We ran PBE calculations in VASP for 9 films with (100) faces that contain oxygen, and the table gives their surface energy and band gap.

```
crystal,crystal structure,film,surface energy (J/m²),band gap (eV)
ZrHfO4(100),P2_1,5.1 Å,1.379,3.48
SrZrO3(100),Pnma,5.9 Å,0.966,3.25
TiSnPb2O6(100),I4/m,11.4 Å,0.785,2.01
NaAuO2(100),C2/m,11.9 Å,0.199,0.90
TiSiO4(100),Cmmm,9.4 Å,0.701,0.66
K3PtO2(100),P4_2/mnm,6.3 Å,0.427,0.00
VMnO4(100),Cmmm,12.7 Å,0.550,0.00
TiVO4(100),I-4m2,3.8 Å,0.398,0.00
VTeO(100),Cmmm,12.8 Å,0.186,0.00
```

Crystals with a larger band gap mostly have a higher surface energy as well. An exception appears with NaAuO2(100) (band gap 0.90 eV, surface energy 0.199 J/m²) and VMnO4(100) (band gap 0.00 eV, surface energy 0.550 J/m²): the crystal with the larger band gap, NaAuO2(100), has the lower surface energy. The highest surface energy in the table belongs to ZrHfO4(100), at 1.379 J/m². At the other end is VTeO(100), with 0.186 J/m². The 3 crystals that contain vanadium have a mean surface energy of 0.378 J/m². The others average 0.743 J/m².